## Calculated ionisation energy, electron affinity and minimum direct gap for films with (11-20) faces that contain phosphorus

We used GPAW 26.7.0 with HSE06@PBE to calculate the ionisation energy, electron affinity and minimum direct gap of 19 films with (11-20) faces that contain phosphorus. The table shows what came out. Before these calculations, the crystal structures had been relaxed with PBE.

| crystal | crystal structure | film | ionisation energy (eV) | electron affinity (eV) | minimum direct gap (eV) |
|---|---|---|---|---|---|
| BP(11-20) | wurtzite | 4.8 Å | 6.190 | 5.2 | 1.56 |
| GaBP2(11-20) | P3m1 | 5.3 Å | 5.738 | 5.0 | 1.09 |
| AlGaInP3(11-20) | P3m1 | 6.0 Å | 5.930 | 4.6 | 1.45 |
| Ga2AsP(11-20) | R3m | 6.0 Å | 5.578 | 4.6 | 1.27 |
| InBSbP(11-20) | P3m1 | 3.9 Å | 5.469 | 4.0 | 1.51 |
| InP(11-20) | wurtzite | 6.3 Å | 5.874 | 4.0 | 2.06 |
| Mg2PBr(11-20) | R3m | 16.9 Å | 5.551 | 4.0 | 1.59 |
| AlGaSbP(11-20) | R3m | 8.3 Å | 5.294 | 3.8 | 1.71 |
| Al3InP4(11-20) | P3m1 | 9.9 Å | 5.953 | 3.6 | 2.44 |
| Mg2PCl(11-20) | P3m1 | 5.9 Å | 5.422 | 3.5 | 1.89 |
| Ga3InP4(11-20) | P3m1 | 7.9 Å | 5.897 | 3.5 | 2.55 |
| GaInP2(11-20) | P3m1 | 8.1 Å | 5.829 | 3.5 | 2.33 |
| AlGaIn2P4(11-20) | P3m1 | 4.0 Å | 6.196 | 3.4 | 2.82 |
| Al2InP3(11-20) | P3m1 | 4.0 Å | 6.312 | 3.4 | 2.99 |
| AlInP2(11-20) | R3m | 4.0 Å | 6.205 | 3.4 | 2.90 |
| AlIn2AsP2(11-20) | P3m1 | 4.2 Å | 5.932 | 3.3 | 2.69 |
| Al5B5P2N8(11-20) | – | 7 Å, P at the surface | 6.062 | 3.3 | 3.00 |
| Li3P(11-20) | P6_3/mmc | 8.5 Å | 4.383 | 2.8 | 1.58 |
| Li4CdP2(11-20) | R-3m | 4.4 Å | 4.293 | 2.3 | 2.00 |

In general, the minimum direct gap goes down as the electron affinity goes up, although not in every case. This does not hold for Al3InP4(11-20) and Li3P(11-20), though: the electron affinity of Al3InP4(11-20) is larger (3.6 eV compared with 2.8 eV), yet its minimum direct gap is larger than that of Li3P(11-20) (2.44 eV compared with 1.58 eV). The same thing happens with AlGaIn2P4(11-20) and Li4CdP2(11-20). Even though AlGaIn2P4(11-20) has the larger electron affinity, at 3.4 eV versus 2.3 eV, its minimum direct gap is larger: 2.82 eV for AlGaIn2P4(11-20) and 2.00 eV for Li4CdP2(11-20). For the 8 crystals in the table that contain aluminium, the mean minimum direct gap comes to 2.50 eV. For all the others it is 1.77 eV.